Crystals that contain aluminium: calculated density and volume per atom

We calculated the density and volume per atom of 12 crystals that contain aluminium with SevenNet-0, using SevenNet, and collect the results in the table below. The mean atomic mass is included for reference and is fixed by the formula, independent of the calculations.

| crystal | density (g/cm³) | mean atomic mass (u) | volume per atom (Å³) |
|---|---|---|---|
| AlTlF4 (P4/mmm) | 5.750 | 51 | 14.794 |
| AlGa3Sb2As2 (Cm) | 4.910 | 79 | 26.614 |
| TaAlO4 (Pnc2) | 7.227 | 45 | 10.413 |
| AlNi (P2_13) | 5.787 | 43 | 12.292 |
| AlGaCu2Se4 (P-3m1) | 4.850 | 67 | 23.096 |
| AlIn4Sb2P3 (Cm) | 4.756 | 82 | 28.724 |
| Al2CoO4 (spinel) | 4.295 | 25 | 9.770 |
| GaAlP2 (Cm) | 3.154 | 40 | 20.882 |
| AlBSbN (R3m) | 5.107 | 43 | 14.107 |
| Al4Sb3As (Cm) | 4.016 | 69 | 28.330 |
| GaAlAs2 (P3m1) | 4.318 | 62 | 23.704 |
| ScAlGaInSe6 (R3) | 5.125 | 73 | 23.664 |

With a volume per atom of 28.724 Å³, AlIn4Sb2P3 stands at the upper end of the range, while Al2CoO4, at 9.770 Å³, marks the lower end. In general, the mean atomic mass increases with the volume per atom, so that a larger volume per atom mostly goes along with a higher mean atomic mass. Comparing GaAlP2 and TaAlO4 shows a deviation from this behaviour, since GaAlP2 combines a larger volume per atom (20.882 Å³ against 10.413 Å³) with a mean atomic mass that is lower (40 u against 45 u). Not every crystal treated here is necessarily one that can be made, since calculations of this kind do not show this, and some exist only on paper.